This table holds calculated formation energy, minimum direct gap and mean nearest-neighbour distance for 16 crystals of three elements. The calculations were done in VASP at the PBEsol level. One column, the mean atomic mass, comes from the formula rather than from the calculations.

| crystal | structure | formation energy (eV/atom) | mean atomic mass (u) | minimum direct gap (eV) | mean nearest-neighbour distance (Å) |
|---|---|---|---|---|---|
| Cd4Te3Se | Pmm2 | -0.416 | 114 | 0.470 | 2.73 |
| Cs3LaBr6 | Fm-3m | -1.963 | 102 | 4.055 | 3.24 |
| In5As2P3 | C2 | -0.198 | 82 | 0.172 | 2.56 |
| Cs3Rb5O4 | Cm | -1.020 | 74 | 0.522 | 2.74 |
| KMnAs | P4/nmm | -0.342 | 56 | 0.403 | 2.76 |
| ZnSnN2 | Pna2_1 | -0.088 | 53 | 0.148 | 2.04 |
| W3MoO12 | I4mm | -2.155 | 52 | 0.345 | 1.83 |
| LiMgSb | P6_3mc | -0.499 | 51 | 1.323 | 2.85 |
| HfSiO4 | I-4m2 | -3.060 | 45 | 4.059 | 1.83 |
| Ti3SnS8 | P-4 | -0.851 | 43 | 1.428 | 2.27 |
| Y3ScO6 | P-3m1 | -3.471 | 41 | 3.317 | 2.19 |
| Li5In3O4 | Pm | -1.258 | 37 | 0.593 | 1.91 |
| Ga4GeO8 | C2/m | -1.928 | 37 | 2.272 | 1.86 |
| YAlO3 | R-3 | -3.297 | 33 | 4.793 | 1.97 |
| Sc3BN4 | Pm | -1.384 | 25 | 0.940 | 1.83 |
| Mg3BeO4 | I-42m | -2.654 | 18 | 3.900 | 1.80 |

In most cases, the crystals with a larger minimum direct gap are those with a lower formation energy. Compare LiMgSb with W3MoO12. The minimum direct gap of LiMgSb is larger (1.323 eV against 0.345 eV), while its formation energy is higher (-0.499 eV/atom against -2.155 eV/atom), contrary to the tendency. No crystal in the table exceeds the formation energy of ZnSnN2, which is -0.088 eV/atom, and none falls below that of Y3ScO6, which is -3.471 eV/atom. The mean formation energy is -2.355 eV/atom for the 8 crystals that contain oxygen and -0.718 eV/atom for all others.